Computed Fermi velocity, density of states near the Fermi level, formation energy and mean nearest-neighbour distance for crystals of space group P-6m2

The entries in the table are the Fermi velocity, density of states near the Fermi level, formation energy and mean nearest-neighbour distance of 8 crystals of space group P-6m2, computed with PBEsol in GPAW.

```
crystal  mean Fermi velocity (×10⁵ m/s)  DOS within 0.2 eV of the Fermi level (states/eV per atom)  formation energy (eV/atom)  mean nearest-neighbour distance (Å)
VWN2                              4.459                                                        0.5                      −0.888                                2.110
W2SiC                             4.870                                                        0.3                      −0.052                                2.289
Cu2AuSn                           9.641                                                        0.4                       0.071                                2.526
Fe2SbTe                           3.410                                                        0.8                      −0.037                                2.535
CuPd2Sb                           6.549                                                        0.5                      −0.093                                2.616
CuPd2Bi                           6.555                                                        0.4                       0.026                                2.633
Ru3Mo                             4.806                                                        0.9                       0.041                                2.653
HfNb3                             3.760                                                        1.4                       0.299                                2.906
```

Of the crystals listed, Cu2AuSn has the highest Fermi velocity, 9.641 ×10⁵ m/s, and Fe2SbTe the lowest, 3.410 ×10⁵ m/s. There is a general tendency in the table for the Fermi velocity to be lower when the density of states near the Fermi level is higher. Cu2AuSn and W2SiC show that the rule can fail. The density of states near the Fermi level is higher for Cu2AuSn (0.4 states/eV per atom) than for W2SiC (0.3 states/eV per atom), whereas the Fermi velocity is higher for Cu2AuSn (9.641 ×10⁵ m/s) than for W2SiC (4.870 ×10⁵ m/s).